# Values of minimum direct gap and density in crystals of two elements

The table lists the minimum direct gap and density of 8 crystals of two elements, calculated with rSCAN in VASP.

```
crystal	minimum direct gap (eV)	density (g/cm³)
CaF2 (fluorite)	8.231	3.23
SiO2 (Ima2)	6.670	1.85
MgS (P6_3mc)	4.125	2.08
AgCl (rock salt)	3.557	5.62
ZnSe (P6_3mc)	1.866	5.28
SnS2 (Fd-3m)	1.605	4.29
Al2Ru (Fddd)	1.330	6.24
Sn3N4 (P6_3/m)	0.550	5.88
```

Where the minimum direct gap is larger, the density is usually lower. AgCl has a larger minimum direct gap than SnS2 (3.557 eV against 1.605 eV), yet its density is higher, at 5.62 g/cm³ against 4.29 g/cm³. CaF2 shows the largest minimum direct gap in the table (8.231 eV), while Sn3N4 shows the smallest minimum direct gap (0.550 eV).